Below are the band gaps of 6 crystals of space group R3m. None of these numbers are measured. They come from GLLB-SC calculations done in GPAW 26.7.0. Before these calculations, the structures had been relaxed with a different method, rVV10. Unlike the other columns, the mean atomic mass does not depend on the calculations. It is given by the formula.

\begin{tabular}{lrr}
\hline
crystal & band gap (eV) & mean atomic mass (u) \\
\hline
WTe2 & 1.333 & 146 \\
MoTe2 & 1.201 & 117 \\
SnBiSbS4 & 1.077 & 83 \\
GeSe & 1.033 & 76 \\
Ge4SeS3 & 0.912 & 58 \\
GeS & 1.083 & 52 \\
\hline
\end{tabular}

The band gap is largest for WTe2, with 1.333 eV, and smallest for Ge4SeS3, with 0.912 eV. The band gap and the mean atomic mass broadly move together here. A larger band gap usually means a higher mean atomic mass, though not in every case.

The trend does not hold everywhere. GeS has a larger band gap than GeSe (1.083 eV vs. 1.033 eV), and still its mean atomic mass (52 u) is lower than that of GeSe (76 u). The 3 crystals that contain germanium have a mean band gap of 1.009 eV, while the rest average 1.204 eV.